### Point defects in crystals that contain indium: outward shift of the neighbours and maximum shift of a host atom

Listed are 12 point defects in crystals that contain indium with their outward shift of the neighbours and maximum shift of a host atom, as calculated with PBE in the unnamed code.

\begin{tabular}{lrrrr}
\hline
crystal & crystal structure & defect & mean outward shift of neighbours (Å) & max. shift of a host atom (Å) \\
\hline
YIn3 & Cu3Au type & Y vacancy, cell of 31 atoms & -0.095 & 0.095 \\
InAs & zinc blende & In-on-As antisite, cell of 32 atoms & 0.108 & 0.108 \\
Ba2YInTe5 & Cmc2\_1 & Ba vacancy (site 2 of 2), cell of 35 atoms & 0.051 & 0.122 \\
In3AsP2 & P3m1 & In-on-P antisite (site 2 of 2), cell of 24 atoms & 0.186 & 0.192 \\
YGaIn2N4 & Cm & Ga-on-Y antisite, cell of 32 atoms & -0.201 & 0.223 \\
AlGa2In3As3P3 & P31m & In-on-P antisite, cell of 36 atoms & 0.172 & 0.254 \\
Sc7InN8 & C2/m & N vacancy (site 3 of 3), cell of 31 atoms & 0.049 & 0.255 \\
AlInBiAs & Pm & Bi-on-In antisite (site 1 of 2), cell of 32 atoms & 0.146 & 0.272 \\
Al2GaIn2P5 & Pm & In vacancy (site 4 of 4), cell of 39 atoms & -0.091 & 0.324 \\
AlGa3In2N6 & P3m1 & Ga vacancy (site 1 of 3), cell of 35 atoms & 0.283 & 0.371 \\
In3Sb2As & Imm2 & Sb vacancy, cell of 29 atoms & -0.106 & 0.714 \\
Al3In2Sb5 & R3m & Sb vacancy (site 5 of 5), cell of 29 atoms & -0.292 & 1.512 \\
\hline
\end{tabular}

The outward shift of the neighbours ranges from −0.292 Å for the Sb vacancy in Al3In2Sb5 to 0.283 Å for the Ga vacancy in AlGa3In2N6. The maximum shift of a host atom of these crystals shows no clear dependence on their outward shift of the neighbours.